We start with 9 crystals of space group Pm-3m. Their longitudinal speed of sound, effective hole mass, Poisson's ratio and transverse speed of sound were calculated with PBEsol in Quantum ESPRESSO, and the table shows the results.

| crystal | longitudinal speed of sound (km/s) | hole mass (mₑ) | Poisson's ratio | transverse speed of sound (km/s) |
|---|---|---|---|---|
| Sr4SeO3 | 5.2 | 0.64 | 0.2263 | 3.1 |
| Cs3RbF4 | 3.0 | 1.73 | 0.3116 | 1.6 |
| Ca3PF3 | 6.4 | 0.47 | 0.2159 | 3.8 |
| Sr4Se3S | 4.4 | 0.42 | 0.2345 | 2.6 |
| Ca4TeS3 | 5.6 | 0.38 | 0.2272 | 3.3 |
| K4I3Cl | 2.8 | 1.02 | 0.2835 | 1.5 |
| Sr3AsCl3 | 4.4 | 0.36 | 0.2375 | 2.6 |
| RbLi3I4 | 2.8 | 0.72 | 0.2785 | 1.5 |
| Li8Te3S | 4.3 | 0.48 | 0.2095 | 2.6 |

A higher longitudinal speed of sound and a smaller effective hole mass tend to go together in these crystals, even if not every crystal fits the pattern. One exception is worth pointing out: Ca3PF3 has a higher longitudinal speed of sound than Sr3AsCl3 (6.4 km/s against 4.4 km/s), but its effective hole mass is larger, 0.47 mₑ compared with 0.36 mₑ.